Table of distance to the site's neighbours, change in volume per atom, gap between filled and empty levels and substitution energy for tin-doped crystals that contain germanium

Below are 9 tin-doped crystals that contain germanium. For each, the table gives distance to the site's neighbours, change in volume per atom, gap between filled and empty levels and substitution energy as calculated with PBE in GPAW.

| crystal | crystal structure | defect | mean distance to neighbours (Å) | change in volume (%) | gap between filled and empty levels (eV) | substitution energy (eV) |
|---|---|---|---|---|---|---|
| Ge | P6_3/mmc | Sn-doped, cell of 32 atoms | 2.62 | 1.555 | 0.00 | 0.3 |
| Si3Ge4 | R3m | Sn-doped, cell of 42 atoms | 2.59 | 1.127 | 0.40 | 0.3 |
| Si5Ge3C2 | C2 | Sn-doped, cell of 30 atoms | 2.23 | 1.720 | 0.61 | 0.5 |
| SiGe | R-3m | Sn-doped, cell of 32 atoms | 2.58 | 1.475 | 0.26 | 0.5 |
| Si2Ge | Cm | Sn-doped, cell of 24 atoms | 2.56 | 2.630 | 0.30 | 0.5 |
| Si5Ge | C2/m | Sn-doped, cell of 24 atoms | 2.55 | 1.954 | 0.48 | 0.5 |
| Ge3N4 | I-43d | Sn-doped, cell of 28 atoms | 2.04 | 2.379 | 1.26 | 0.9 |
| Co4Si3Ge | R3 | Sn-doped, cell of 32 atoms | 2.66 | 1.989 | 0.00 | 1.3 |
| AlCuGe2P4 | I-4 | Sn-doped, cell of 32 atoms | 2.56 | 2.362 | 0.00 | 1.8 |

- For distance to the site's neighbours, the top value is 2.66 Å, for Sn-doped Co4Si3Ge. The bottom value is 2.04 Å, for Sn-doped Ge3N4.
- Distance to the site's neighbours and gap between filled and empty levels tend to move in opposite directions. Where the distance to the site's neighbours is larger, the gap between filled and empty levels is mostly smaller.
- Sn-doped Si3Ge4 goes against this: its distance to the site's neighbours is larger than that of Sn-doped AlCuGe2P4 (2.59 Å against 2.56 Å), yet its gap between filled and empty levels is larger (0.40 eV against 0.00 eV).

The defects are neutral. Their energies are for atoms exchanged with the pure elements.